# Record of volume per atom and density of states near the Fermi level for crystals that contain titanium

Calculated values of volume per atom and density of states near the Fermi level for 9 crystals that contain titanium are given below. All runs used revTPSS in VASP.

| crystal | volume per atom (Å³) | DOS within 0.2 eV of the Fermi level (states/eV per atom) |
|---|---|---|
| Ti3Al (Cu3Au type) | 16.078 | 0.97 |
| TiRu5W4 (P4/mmm) | 14.411 | 0.84 |
| HfTiMo2CN3 (P3m1) | 10.532 | 0.67 |
| Ti3Al5 (P4/mmm) | 15.634 | 0.65 |
| TiNbAl5W (P4/mmm) | 15.672 | 0.50 |
| LiTiTe2 (P-3m1) | 22.914 | 0.42 |
| TiNbWN3 (P3m1) | 10.116 | 0.42 |
| Ti2Ta3C5 (C2/m) | 10.691 | 0.30 |
| TiNbAl6 (P4/mmm) | 15.643 | 0.29 |

The volume per atom ranged from 10.116 Å³ for TiNbWN3 up to 22.914 Å³ for LiTiTe2. The density of states near the Fermi level and the volume per atom did not follow each other in any clear way here.